The table lists the Fermi velocity, lattice parameter c and mean nearest-neighbour distance of 7 crystals of the WC type that contain sulfur, all calculated with PBEsol in GPAW.

```
crystal  mean Fermi velocity (×10⁵ m/s)  c (Å)  mean nearest-neighbour distance (Å)
TiS                                2.23  3.188                                 2.45
VS                                 3.57  3.054                                 2.36
NbS                                5.87  3.282                                 2.50
WS                                 5.95  3.404                                 2.47
TaS                                6.51  3.307                                 2.50
SnS                                7.23  3.758                                 2.87
GeS                                7.52  3.501                                 2.68
```

The mean nearest-neighbour distance spans from 2.36 Å for VS to 2.87 Å for SnS. The table shows a tendency for the lattice parameter c to rise along with the mean nearest-neighbour distance. NbS and WS go against this tendency. NbS has the larger mean nearest-neighbour distance (2.50 Å against 2.47 Å), yet its lattice parameter c, 3.282 Å, is smaller than that of WS, 3.404 Å.